**A table of mean nearest-neighbour distance and band gap for crystals that contain bromine**

The table below lists the mean nearest-neighbour distance and band gap of 13 crystals that contain bromine, all calculated with PBEsol in GPAW 26.7.0.

| crystal | structure | mean nearest-neighbour distance (Å) | band gap (eV) |
|---|---|---|---|
| CsInBrCl | P4mm | 3.381 | 2.5 |
| Cs2GePbBr6 | P4/mmm | 3.033 | 0.6 |
| Pb4IBr7 | Cm | 3.020 | 2.3 |
| Cs2HgGeBr6 | P4/mmm | 2.952 | 0.0 |
| CsRbInAgBr6 | F-43m | 2.928 | 0.0 |
| Sn2Pb2P2BrCl | P2/m | 2.889 | 0.0 |
| Cs2CuBiBr6 | Fm-3m | 2.879 | 0.5 |
| CsLuBr2Cl2 | R3m | 2.838 | 4.2 |
| CsRbCuBr4 | I-4m2 | 2.722 | 0.2 |
| Li4Sb3Br3 | Cm | 2.619 | 0.0 |
| CsRbPdBrCl5 | Imm2 | 2.611 | 0.9 |
| PdSnBr6 | R-3 | 2.573 | 0.0 |
| NaMgHBr2 | P2/m | 2.468 | 3.5 |

The mean nearest-neighbour distance of Cs2GePbBr6, 3.033 Å, is close to the 3.020 Å of Pb4IBr7, but the two crystals are clearly apart in band gap, with 0.6 eV and 2.3 eV. There is no obvious tendency connecting mean nearest-neighbour distance and band gap in this table, so one cannot be used to guess the other.